Results for crystals of space group P3m1: band gaps

Listed below are the band gaps of 14 crystals of space group P3m1. The numbers come from calculations with RPBE as the method and Quantum ESPRESSO 7.5 as the code. The structures used here had been relaxed beforehand with a different method, PBE. The column of mean atomic mass comes from the formula, not from the calculations.

| crystal | mean atomic mass (u) | band gap (eV) |
|---|---|---|
| LuYO3 | 62.4 | 4.454 |
| AlGa2N3 | 34.7 | 2.271 |
| ScGaBN3 | 27.9 | 2.255 |
| Mg2PCl | 28.8 | 2.013 |
| AlGa2P3 | 43.2 | 1.754 |
| ZnCdTeSe | 96.1 | 0.790 |
| AlGa2As3 | 65.2 | 0.669 |
| AlGa2Sb3 | 88.6 | 0.161 |
| TaSiC2 | 58.3 | 0.000 |
| Si3C | 24.1 | 0.000 |
| AlInSbAs | 84.6 | 0.000 |
| Ge2Sn2Pb3C3 | 104.0 | 0.000 |
| TiCrMoN3 | 39.6 | 0.000 |
| Si3Ge2Sn2C3 | 50.3 | 0.000 |

Moving one element down its group gives the series AlGa2N3 2.271 eV, AlGa2P3 1.754 eV, AlGa2As3 0.669 eV, AlGa2Sb3 0.161 eV, and the band gap falls throughout. Sorting by band gap does not put the mean atomic mass values into any recognisable order.